Calculations with PBE in VASP provided the densities of states near the Fermi level of the 10 crystals that contain nickel in the table. The calculations used crystal structures that had been relaxed with PBEsol. Mean atomic masses were computed from the formula of each crystal and are not results of the calculations.

```
crystal       structure  mean atomic mass (u)  DOS within 0.2 eV of the Fermi level (states/eV per atom)
CoNiSi4            R-3m                 38.33                                                        0.2
NiSi               Pnma                 43.39                                                        0.3
NiRuSi2          P4/mmm                 53.98                                                        0.3
CoNiSiGe           P2_1                 54.59                                                        0.4
Zr2HfAl3Ni3        Amm2                 68.66                                                        0.5
Ti4NiRu5         P4/mmm                 75.55                                                        0.7
NiMo3        Cu3Au type                 86.64                                                        0.8
CrFeNiCu           P4mm                 57.52                                                        1.0
Fe4Co3Ni         P4/mmm                 57.36                                                        1.0
Ni3Pd4             R-3m                 85.97                                                        1.6
```

The mean atomic mass tends to increase with the density of states near the Fermi level: crystals whose density of states near the Fermi level is higher mostly have a higher mean atomic mass. Compared with Ti4NiRu5, Fe4Co3Ni has a higher density of states near the Fermi level (1.0 states/eV per atom against 0.7 states/eV per atom) and nevertheless a lower mean atomic mass (57.36 u against 75.55 u). Among the listed crystals, the density of states near the Fermi level is highest for Ni3Pd4 (1.6 states/eV per atom) and lowest for CoNiSi4 (0.2 states/eV per atom).